**A comparison of band gap and mean nearest-neighbour distance across films with (11-20) faces that contain arsenic**

The band gap and mean nearest-neighbour distance shown below were computed for 8 films with (11-20) faces that contain arsenic using LDA in Quantum ESPRESSO 7.5.

| crystal | crystal structure | film | band gap (eV) | mean nearest-neighbour distance (Å) |
|---|---|---|---|---|
| Sn2AsI(11-20) | R-3m | 6.4 Å | 0.000 | 2.88 |
| SbAs(11-20) | R3m | 8.1 Å | 0.000 | 2.67 |
| AlInSbAs(11-20) | P3m1 | 6.4 Å | 0.376 | 2.54 |
| GaInSbAs(11-20) | P3m1 | 8.5 Å | 0.962 | 2.53 |
| GaAl3As4(11-20) | R3m | 8.0 Å | 0.997 | 2.42 |
| Al2Ga3As2P3(11-20) | R3m | 3.9 Å | 1.746 | 2.30 |
| GaInAsN(11-20) | R3m | 7.4 Å | 0.524 | 2.06 |
| AlB3As2P2(11-20) | R3m | 3.4 Å | 1.340 | 1.94 |

Crystals with a larger mean nearest-neighbour distance tend to have a smaller band gap. Among the departures from this tendency is GaAl3As4(11-20). Its mean nearest-neighbour distance of 2.42 Å exceeds the 2.06 Å of GaInAsN(11-20), whereas its band gap (0.997 eV) is larger than the 0.524 eV found for GaInAsN(11-20).